## Calculated volume per atom and density for crystals of space group P-3m1

The table gives calculated values of the volume per atom and density for 8 crystals of space group P-3m1. The calculations were done in VASP with PBE. Unlike the other columns, the mean atomic mass was not calculated in the runs but simply worked out from the formula.

| crystal | volume per atom (Å³) | density (g/cm³) | mean atomic mass (u) |
|---|---|---|---|
| Cd4Se | 25.6 | 6.9 | 105.72 |
| In2O | 21.6 | 6.3 | 81.88 |
| Zr4B | 20.7 | 6.0 | 75.14 |
| Ag | 17.8 | 10.1 | 107.87 |
| Y2Si3O | 17.1 | 4.5 | 46.34 |
| Zr2CrN2 | 15.8 | 5.5 | 52.49 |
| Mg2Si3N | 15.2 | 2.7 | 24.48 |
| PtB3 | 8.6 | 10.9 | 56.88 |

Cd4Se has the largest volume per atom in the table (25.6 Å³), while the smallest volume per atom belongs to PtB3 (8.6 Å³). The volume per atom and the mean atomic mass seem to follow each other: in most cases, a crystal with a larger volume per atom also has a higher mean atomic mass. An exception is In2O: its volume per atom is larger than that of Ag (21.6 Å³ against 17.8 Å³), yet its mean atomic mass is lower (81.88 u against 107.87 u). Another case that does not fit is the comparison of Y2Si3O with PtB3. Here Y2Si3O reaches a larger volume per atom of 17.1 Å³, compared with 8.6 Å³ for PtB3, and yet its mean atomic mass of 46.34 u is lower than the 56.88 u of PtB3.